### Results for crystals of four elements: maximum atomic spin moments

The following table lists 10 crystals of four elements together with their maximum atomic spin moments, values that were obtained from PBE calculations carried out in GPAW. The calculations start from crystal structures that had already been relaxed with PBEsol. Unlike the other columns, the mean atomic mass is not calculated but simply follows from the formula of each crystal.

```
crystal,mean atomic mass (u),max. spin moment of an atom (μB)
VNiSiGe (Pmn2_1),52.59,0.687
La2AlRuO6 (I4/m),50.19,0.703
CeZnSbO (P4/nmm),85.81,0.816
Fe6Si3Ge2Sn (P3m1),56.94,1.168
Sr2RuBiO6 (C2/m),58.13,1.956
La4Mn3RuSi4 (Pmm2),77.82,1.971
MnFeCoNi (Pmm2),57.10,2.125
MnFe3Ni2Pt2 (Amm2),91.25,3.104
Na4Mn4As3P (P4mm),47.29,3.276
KMnCuS2 (I-4m2),44.34,3.961
```

The mean atomic mass offers little guidance as to the maximum atomic spin moment here, since the two show no clear connection across the table.